Table of lattice parameter a and Debye temperature for crystals with the Heusler structure that contain cobalt

Calculated values only: lattice parameter a and Debye temperature of 14 crystals with the Heusler structure that contain cobalt, obtained with UPET at the PET-OMat-S level.

| crystal | a (Å) | elastic Debye temperature (K) |
|---|---|---|
| BeAlCo2 | 5.4763 | 633.3 |
| MnCo2Si | 5.6307 | 534.6 |
| Mn2FeCo | 5.6458 | 501.9 |
| MnGaCo2 | 5.6907 | 500.4 |
| CrCo2Si | 5.6376 | 497.3 |
| GaFeCo2 | 5.7203 | 461.2 |
| FeCo2Si | 5.6182 | 443.2 |
| Ti2FeCo | 5.9326 | 441.4 |
| FeCo2Ge | 5.7357 | 395.3 |
| Al2CoAg | 6.0679 | 342.4 |
| Fe2CoRh | 5.8705 | 336.9 |
| TiCo2Mo | 5.9959 | 311.0 |
| In2CoCu | 6.3606 | 226.1 |
| Hf2CoPd | 6.4873 | 192.3 |

A higher Debye temperature tends to come with a smaller lattice parameter a in this set. Mn2FeCo and FeCo2Si go against this: Mn2FeCo has the higher Debye temperature (501.9 K against 443.2 K), yet its lattice parameter a is larger, 5.6458 Å against 5.6182 Å. Of all entries, BeAlCo2 has the highest Debye temperature (633.3 K) and Hf2CoPd the lowest (192.3 K). Averaged over the 3 crystals that contain manganese, the Debye temperature is 512.3 K, against 389.1 K for the rest.